# Maximum zone-centre phonon frequency without LO shift and lattice parameter c for a set of crystals of the CdI2 type that contain iodine

Here are the maximum zone-centre phonon frequency without LO shift and lattice parameter c I calculated for 6 crystals of the CdI2 type that contain iodine, using rev-vdW-DF2 as implemented in VASP 6.6.1.

```
crystal  max. phonon at Γ, no LO shift (cm⁻¹)   c (Å)
CdI2                                      131  6.8460
FeI2                                      180  6.7104
MnI2                                      180  6.7754
PbI2                                      110  7.0246
MgI2                                      259  6.8509
NiI2                                      159  6.5017
```

As far as this table goes, the maximum zone-centre phonon frequency without LO shift shows no clear dependence on the lattice parameter c. MgI2 comes out with the highest maximum zone-centre phonon frequency without LO shift in the table (259 cm⁻¹), and PbI2 with the lowest maximum zone-centre phonon frequency without LO shift (110 cm⁻¹). A similar lattice parameter c does not guarantee a similar maximum zone-centre phonon frequency without LO shift: CdI2 and MgI2 have lattice parameters c of 6.8460 Å and 6.8509 Å but maximum zone-centre phonon frequencies without LO shift of 131 cm⁻¹ and 259 cm⁻¹.